This table holds the calculated ionisation energy, band gap and electron affinity of 11 films with (100) faces. The calculations were done in GPAW at the LDA level. The atomic positions and cell shapes were relaxed with HSE06 first.

```
crystal,crystal structure,film,ionisation energy (eV),band gap (eV),electron affinity (eV)
Ba2SrS3(100),Immm,11.0 Å,4.006,1.6,2.428
SrZnAsF(100),P4/nmm,8.1 Å,3.820,0.9,2.926
Mg2SbN3(100),Cmc2_1,15.4 Å,5.249,1.6,3.647
Ba2HfSe4(100),I4/mmm,12.8 Å,4.650,0.7,3.986
Sn2Te5(100),C2/m,17.5 Å,4.766,0.7,4.059
TeO2(100),P2_12_12_1,10.7 Å,6.925,2.7,4.193
BeAg2SnS4(100),I-4,14.1 Å,5.518,1.3,4.219
CdHgS2(100),Pna2_1,3.6 Å,5.763,1.4,4.317
InAlN2(100),Pna2_1,8.6 Å,5.616,1.1,4.554
BiVO4(100),I4_1/amd,7.3 Å,7.639,3.0,4.633
AgSbS(100),Pnma,18.5 Å,4.873,0.2,4.669
```

Of all crystals here, SrZnAsF(100) comes out with the lowest ionisation energy, 3.820 eV. At the other end is BiVO4(100), with 7.639 eV. Crystals with a higher ionisation energy mostly have a larger electron affinity as well. TeO2(100) and AgSbS(100) go against this tendency. With an ionisation energy of 6.925 eV, TeO2(100) is above AgSbS(100) (4.873 eV), while the electron affinity of TeO2(100), 4.193 eV, is smaller than that of AgSbS(100), 4.669 eV.